The following table lists 7 point defects in crystals that contain germanium together with their distance to the site's neighbours and change in volume per atom, values that were obtained from SevenNet-l3i5 calculations carried out in SevenNet 0.13.0.

| crystal | crystal structure | defect | mean distance to neighbours (Å) | change in volume (%) |
|---|---|---|---|---|
| Ge3N4 | I-43d | 16.7% Bi | 2.14 | 9.76 |
| SiGe3O8 | P2 | Bi-doped, cell of 24 atoms | 2.18 | 7.74 |
| Si2GeC2 | R3m | 8.33% In | 2.23 | 2.02 |
| Si3Ge | Cmcm | 16.7% P | 2.43 | 0.16 |
| Si3Ge7 | R3m | Ga-doped, cell of 30 atoms | 2.48 | 0.68 |
| Si8GeSn3 | P31m | 12.5% Sb | 2.76 | 4.59 |
| LaIr3Ge2 | P6/mmm | Zr-doped, cell of 36 atoms | 3.42 | -0.93 |

Within this set, Zr-doped LaIr3Ge2 has the largest distance to the site's neighbours, at 3.42 Å, whereas Ge3N4 with 16.7% Bi has the smallest distance to the site's neighbours, at 2.14 Å. As a rough tendency, rather than a strict rule, the distance to the site's neighbours is smaller for those crystals whose change in volume per atom is larger. An exception can be seen in Si8GeSn3 with 12.5% Sb compared with Si3Ge with 16.7% P, since Si8GeSn3 with 12.5% Sb has a larger change in volume per atom (4.59 % as opposed to 0.16 %) but a larger distance to the site's neighbours (2.76 Å as opposed to 2.43 Å).